**Table of formation energy and mean nearest-neighbour distance for crystals that contain titanium**

Each row of the table is one of 11 crystals that contain titanium. The columns give the formation energy and mean nearest-neighbour distance. All entries were obtained with MACE-MPA-0 in MACE 0.3.16.

| crystal | formation energy (eV/atom) | mean nearest-neighbour distance (Å) |
|---|---|---|
| ThTi2O6 (C2/m) | -3.50 | 1.9454 |
| LaTi2O6 (I-42m) | -3.08 | 2.0181 |
| HfTi6C2N5 (R3m) | -1.53 | 2.1348 |
| BaSrTiNbO6 (Pmmm) | -3.09 | 2.1872 |
| TiTa2C3 (I4/mmm) | -0.78 | 2.1925 |
| Ti12Al3InN4 (Im-3m) | -1.00 | 2.2422 |
| TiAl2Co2W (P-4m2) | -0.25 | 2.4786 |
| TiSi (P6_3/mmc) | -0.06 | 2.5036 |
| Ti3Al8Mo (Imm2) | -0.37 | 2.6992 |
| TiAlMo2 (Heusler) | -0.01 | 2.7115 |
| TiNbAl2 (Cmmm) | -0.37 | 2.7849 |

In most pairs of crystals, the one with the higher formation energy also has the larger mean nearest-neighbour distance. An exception appears with TiSi and TiNbAl2. With -0.06 eV/atom, TiSi has the higher formation energy, while TiNbAl2 has -0.37 eV/atom. The mean nearest-neighbour distance of TiSi, 2.5036 Å, is smaller than the 2.7849 Å of TiNbAl2. TiNbAl2 has the largest mean nearest-neighbour distance of the table, 2.7849 Å. ThTi2O6 has the smallest, 1.9454 Å.